### Crystals of space group Pmmm, computed formation energies

Calculations with PBEsol in VASP were carried out for 11 crystals of space group Pmmm. The table gives the resulting formation energies. The column for mean atomic mass requires no calculation of the kind described above. It is determined by the formula.

```
crystal	formation energy (eV/atom)	mean atomic mass (u)
BaLi10La	0.1178	29
WSiO4	-2.2205	46
Ti7TaSi8	-0.5768	46
Nb4CO3	-1.3333	54
ZrHfSiSnS8	-0.8711	56
In3BP4	0.4354	60
Hf2TiVSi4	-0.4713	71
CdSnS2	-0.4832	74
Cs2CdPbBr3Cl3	-1.4568	93
Mn2GaPt	-0.2407	94
Cs2IBr	-1.7916	118
```

Of the crystals in the table, In3BP4 has the highest formation energy (0.4354 eV/atom) and WSiO4 the lowest (-2.2205 eV/atom). Comparing the formation energy with the mean atomic mass across the table reveals no clear pattern.